Calculations with WC in FLEUR MaX-R8.1 provide the density of states near the Fermi level and degree of spin polarisation near the Fermi level of the 11 crystals that contain platinum gathered in the table below. Before these calculations were made, the structures had been relaxed with a different method, PBEsol. Of the quantities in the table, only the mean atomic mass is not a calculated result, being given by the formula of each crystal.

```
crystal            mean atomic mass (u)  DOS within 0.2 eV of the Fermi level (states/eV per atom)  degree of spin polarisation (%)
NiPtO2 (R-3m)                        71                                                       0.48                             69.1
FeNi6Pt (P4/mmm)                     75                                                       1.23                             60.2
CoNi6Pt (P4/mmm)                     76                                                       1.44                             70.5
Fe6PdPt (P4/mmm)                     80                                                       1.13                             48.0
Fe3Co2Pt (P-3m1)                     80                                                       1.06                             72.9
CoPd4PtSi3 (Pm)                      85                                                       0.45                             38.6
FeCoNiPt (P4/mmm)                    92                                                       0.80                             56.8
Fe2Pt (R32)                         102                                                       1.06                             51.5
Co3Pd3Pt2 (P4mm)                    111                                                       1.04                             35.7
Co4PdPt2Ir (P2/m)                   116                                                       1.12                             49.8
MnPt7 (Cmmm)                        178                                                       1.21                             22.2
```

Comparing the mean atomic mass with the degree of spin polarisation near the Fermi level, one finds that a higher mean atomic mass goes with a lower degree of spin polarisation near the Fermi level in most of the table. The tendency does not hold everywhere. Compared with FeNi6Pt, Fe3Co2Pt has the higher mean atomic mass (80 u against 75 u) but a degree of spin polarisation near the Fermi level that is higher, 72.9 % against 60.2 %. A mean degree of spin polarisation near the Fermi level of 64.2 % is found for the 4 crystals that contain nickel, and of 45.5 % for the rest. The degrees of spin polarisation near the Fermi level range from 22.2 % for MnPt7 up to 72.9 % for Fe3Co2Pt.